The table holds 10 crystals of four elements. It lists their maximum atomic spin moment and volume per atom. VASP was used to compute these with PBE+U. Mean atomic mass is taken from the formula. It is not part of the computed results.

| crystal | structure | max. spin moment of an atom (μB) | mean atomic mass (u) | volume per atom (Å³) |
|---|---|---|---|---|
| V2CdAg2O7 | P-42_1m | 0.00 | 45.2 | 17.0 |
| Na4NiCu3F12 | Im-3m | 1.79 | 28.5 | 12.8 |
| KCrSbO4 | R-3 | 2.94 | 39.6 | 17.0 |
| Sr3Ti2MnO9 | P6_3/mmc | 3.02 | 37.2 | 12.3 |
| VCr3Tl2O8 | R-3m | 3.07 | 53.1 | 13.0 |
| MnFe2NiO6 | P-1 | 4.24 | 32.1 | 10.3 |
| LiFe2AgO4 | Imma | 4.26 | 36.3 | 10.9 |
| Al7FeSb4O18 | P2 | 4.30 | 34.0 | 12.3 |
| Cs2InFeF6 | Fm-3m | 4.39 | 55.0 | 20.2 |
| Ba3MnGe5O14 | P321 | 4.62 | 45.8 | 15.2 |

Of all crystals here, Cs2InFeF6 has the largest volume per atom. Its value is 20.2 Å³. The smallest volume per atom is that of MnFe2NiO6, at 10.3 Å³. Crystals with a higher mean atomic mass mostly have a larger volume per atom as well. This is a tendency, not a strict rule. LiFe2AgO4 and Na4NiCu3F12 go against this tendency. LiFe2AgO4 has the higher mean atomic mass, 36.3 u against 28.5 u. Yet its volume per atom is smaller, 10.9 Å³ against 12.8 Å³. VCr3Tl2O8 and KCrSbO4 likewise go against the tendency. The mean atomic mass of VCr3Tl2O8 (53.1 u) is higher than that of KCrSbO4 (39.6 u). Even so, the volume per atom of VCr3Tl2O8 (13.0 Å³) is smaller than that of KCrSbO4 (17.0 Å³). These results do not tell us whether every crystal here can be made. Some of them exist only on paper.